# A table of band gaps for crystals that contain tellurium

Using the unnamed code with HSE06, we obtained the band gaps of 10 crystals that contain tellurium, listed below. The geometries used here come from earlier relaxations with PBEsol. The mean atomic mass is not a calculated result but follows directly from the formula.

```
crystal     structure  mean atomic mass (u)  band gap (eV)
MnTe        rock salt                    91          0.000
Ca2TeSe         P-6m2                    72          2.469
ZnTe        NiAs type                    96          0.000
Zn5Cd2Te6S        R3m                    96          1.134
YCu3Te3           R-3                    95          1.212
Cd3PbTe4        Pm-3m                   132          0.000
Cd6Te3SeS2       P31m                   100          1.003
Sr2CuTeO6        I4/m                    46          3.060
TlHgTe           Pnma                   178          0.000
GaCuTe2           R3m                    97          0.000
```

Crystals with a larger band gap tend to have a lower mean atomic mass. For Cd6Te3SeS2 and MnTe the pattern is reversed: Cd6Te3SeS2 leads in band gap (1.003 eV against 0.000 eV), yet its mean atomic mass is higher (100 u against 91 u).